We calculated the band gaps of 6 crystals of space group Pnc2 that contain oxygen with PBE, using CP2K. The results are collected in the table. The mean atomic mass is given by the formula of each crystal and was not computed.

```
crystal  band gap (eV)  mean atomic mass (u)
TiWO4            0.000                 49.28
SnSiO4           2.061                 35.13
SiGeO4           2.758                 27.45
HfSnO4           2.785                 60.20
ZrTiO4           3.115                 33.85
ZrHfO4           4.421                 55.62
```

The largest band gap in the table belongs to ZrHfO4, at 4.421 eV. The smallest belongs to TiWO4, at 0.000 eV. Sorting the crystals by mean atomic mass does not bring the band gap into any recognisable order.